# Results for the minimum optical phonon frequency and formation energy of crystals of four elements

Calculations with PBE in the unnamed code gave the minimum optical phonon frequency and formation energy for 8 crystals of four elements, which are tabulated below.

<table>
<tr><th>crystal</th><th>min. optical phonon at Γ (cm⁻¹)</th><th>formation energy (eV/atom)</th></tr>
<tr><td>B4SbAs2P (Pmm2)</td><td>136</td><td>0.0268</td></tr>
<tr><td>Ba2LaTaO6 (R-3)</td><td>32</td><td>−3.0921</td></tr>
<tr><td>YTiAl2O6 (Imm2)</td><td>30</td><td>−2.9711</td></tr>
<tr><td>AlIn4Sb3N2 (R3m)</td><td>22</td><td>0.2658</td></tr>
<tr><td>GePb3TeSe3 (Cm)</td><td>−30</td><td>−0.4204</td></tr>
<tr><td>CsTlBrF2 (Imm2)</td><td>−30</td><td>−1.8796</td></tr>
<tr><td>SrCaRu2O6 (I-42m)</td><td>−152</td><td>−1.7699</td></tr>
<tr><td>SrSn2PbO6 (Fm-3m)</td><td>−178</td><td>−1.7356</td></tr>
</table>

The formation energy ranged from −3.0921 eV/atom for Ba2LaTaO6 to 0.2658 eV/atom for AlIn4Sb3N2. We found no systematic connection between the minimum optical phonon frequency and the formation energy here. The mean formation energy was −2.3922 eV/atom among the 4 crystals that contain oxygen and −0.5019 eV/atom among the others. Negative entries in the phonon frequency table stood for imaginary frequencies. These indicated that the structure, as given, was not a stable form.